The data set contains 10 films that contain zinc. For each, the surface energy and electron affinity were calculated with PBEsol, using Quantum ESPRESSO.

<table>
<tr><th>crystal</th><th>crystal structure</th><th>film</th><th>surface energy (J/m²)</th><th>electron affinity (eV)</th></tr>
<tr><td>Zn2BeS3(11-20)</td><td>P3m1</td><td>7.3 Å</td><td>0.50</td><td>3.2</td></tr>
<tr><td>Zn3BeSeS3(11-20)</td><td>R3m</td><td>3.8 Å</td><td>0.35</td><td>3.1</td></tr>
<tr><td>Zn4SeS3(010)</td><td>Cm</td><td>5.8 Å</td><td>0.47</td><td>3.5</td></tr>
<tr><td>MgZn3CdS5(11-20)</td><td>R3m</td><td>3.9 Å</td><td>0.40</td><td>3.6</td></tr>
<tr><td>CaZn2Sb2(11-20)</td><td>P-3m1</td><td>6.6 Å</td><td>0.58</td><td>3.6</td></tr>
<tr><td>Zn2HgTe2Se(11-20)</td><td>P3m1</td><td>4.3 Å</td><td>0.18</td><td>3.5</td></tr>
<tr><td>ZnCd4Te5(11-20)</td><td>R3m</td><td>9.1 Å</td><td>0.25</td><td>3.8</td></tr>
<tr><td>Zn5Te3Se2(11-20)</td><td>R3m</td><td>8.4 Å</td><td>0.31</td><td>3.6</td></tr>
<tr><td>Zn2CdO3(110)</td><td>I4/mmm</td><td>4.5 Å</td><td>0.58</td><td>4.7</td></tr>
<tr><td>ZnHg4Te5(11-20)</td><td>R3m</td><td>4.5 Å</td><td>0.15</td><td>3.6</td></tr>
</table>

The electron affinity ranges from 3.1 eV for Zn3BeSeS3(11-20) to 4.7 eV for Zn2CdO3(110). No systematic connection between the electron affinity and the surface energy is apparent in these data.